Listed below are 20 crystals of three elements with their elastic constant C44 and Young's modulus, as obtained from SevenNet-0 calculations in SevenNet.

<table>
<tr><th>crystal</th><th>structure</th><th>C44 (GPa)</th><th>Young's modulus (GPa)</th></tr>
<tr><td>TaSi3Ge4</td><td>P-43m</td><td>13.0</td><td>38.3</td></tr>
<tr><td>Mg2Ni2Sn</td><td>P4/mbm</td><td>36.7</td><td>59.1</td></tr>
<tr><td>HfZnO3</td><td>R-3</td><td>24.2</td><td>91.9</td></tr>
<tr><td>TaNb2Ru3</td><td>P4/mmm</td><td>30.8</td><td>43.6</td></tr>
<tr><td>Co2PtSi6</td><td>I4/mmm</td><td>9.7</td><td>35.5</td></tr>
<tr><td>AlInS3</td><td>R3c</td><td>27.4</td><td>80.4</td></tr>
<tr><td>Ga3InN4</td><td>Pm-3m</td><td>152.3</td><td>296.0</td></tr>
<tr><td>ZrTaC</td><td>R3m</td><td>32.3</td><td>143.8</td></tr>
<tr><td>LuYO3</td><td>P-3m1</td><td>75.2</td><td>110.9</td></tr>
<tr><td>NbCo2Pt</td><td>P4/mmm</td><td>43.1</td><td>143.7</td></tr>
<tr><td>ZrCoO3</td><td>R3c</td><td>56.5</td><td>134.6</td></tr>
<tr><td>Li3ZnSn</td><td>R3m</td><td>6.0</td><td>24.8</td></tr>
<tr><td>CdPbSe2</td><td>P4/mmm</td><td>17.3</td><td>61.9</td></tr>
<tr><td>HfTi2N3</td><td>P-3m1</td><td>167.7</td><td>307.0</td></tr>
<tr><td>Ba2MgS3</td><td>P-6</td><td>10.3</td><td>36.6</td></tr>
<tr><td>Li7TiO6</td><td>R3</td><td>47.6</td><td>96.3</td></tr>
<tr><td>Hf2CN</td><td>P4/mmm</td><td>107.0</td><td>333.0</td></tr>
<tr><td>AlInO3</td><td>R3c</td><td>72.0</td><td>209.0</td></tr>
<tr><td>Mg3ZnS4</td><td>Pm-3m</td><td>46.3</td><td>93.3</td></tr>
<tr><td>InAg2Au</td><td>P4/mmm</td><td>8.8</td><td>28.2</td></tr>
</table>

The Young's modulus ranges from 24.8 GPa for Li3ZnSn to 333.0 GPa for Hf2CN. A tendency is seen for the Young's modulus to be higher where the elastic constant C44 is higher. Against this tendency, the Young's modulus of Li7TiO6 (96.3 GPa) is lower than that of ZrTaC (143.8 GPa), even though the elastic constant C44 of Li7TiO6 (47.6 GPa) is higher than that of ZrTaC (32.3 GPa). An additional exception is observed when Mg2Ni2Sn is compared with HfZnO3. The elastic constant C44 of Mg2Ni2Sn is higher (36.7 GPa against 24.2 GPa), whereas its Young's modulus (59.1 GPa) is lower than that of HfZnO3 (91.9 GPa). The 3 crystals that contain nitrogen have a mean Young's modulus of 312.0 GPa, the remaining ones a mean of 84.2 GPa.